**Lattice parameter a and density of crystals of space group P4/mmm that contain tellurium**

For 8 crystals of space group P4/mmm that contain tellurium, lattice parameter a and density as calculated with TPSS using VASP. Mean atomic mass: from the formula, not from the calculations.

```
crystal  mean atomic mass (u)  a (Å)  density (g/cm³)
Mg2TeS                     52   4.00            3.858
CaPbTe2                   126   4.58            6.140
In2TeSe                   109   3.68            6.940
InSnTe2                   122   4.47            6.432
Ga2TeSe                    87   3.49            6.297
SnPbTe2                   145   4.57            7.135
Cd2TeS                     96   4.11            6.483
Al2TeSe                    65   3.45            5.198
```

The largest lattice parameter a belongs to CaPbTe2 at 4.58 Å, the smallest lattice parameter a to Al2TeSe at 3.45 Å. Lattice parameter a and mean atomic mass tend to rise together in this table.

For Mg2TeS the lattice parameter a is larger than for Ga2TeSe (4.00 Å, 3.49 Å), but the mean atomic mass is lower (52 u, 87 u). Averaged over the 3 crystals that contain selenium, lattice parameter a is 3.54 Å. The remaining crystals average 4.35 Å.